## Calculated elastic constants C12 of crystals that contain antimony

We calculate the elastic constants C12 of 8 crystals that contain antimony with PBE+D3(BJ), using GPAW, and collect the results in the table below. Unlike the other columns, the mean atomic mass comes from the chemical formula, not from a calculation.

```
crystal           mean atomic mass (u)  C12 (GPa)
BiSbTe3 (R3m)                   142.71       17.8
BiSbTeSe2 (R3m)                 123.26       24.2
BiSbSe3 (R3m)                   113.53       24.5
InSbTeSe2 (R3m)                 104.42       35.6
Sb2S3 (P-3m1)                    67.94       30.8
Sb2S3 (R-3m)                     67.94       28.0
Be2SbI (P3m1)                    66.67       39.2
CaMg2Sb2 (P-3m1)                 66.44       30.9
```

You can see a tendency for the mean atomic mass to be lower where the elastic constant C12 is higher. InSbTeSe2 does not fit this tendency: its elastic constant C12 is higher than that of Sb2S3 (P-3m1) (35.6 GPa against 30.8 GPa), yet its mean atomic mass is higher, 104.42 u against 67.94 u. Averaged over the 3 crystals that contain bismuth, the elastic constant C12 comes to 22.2 GPa. The other crystals give a mean of 32.9 GPa. Be2SbI has the highest elastic constant C12 in the table, 39.2 GPa, and BiSbTe3 has the lowest, 17.8 GPa.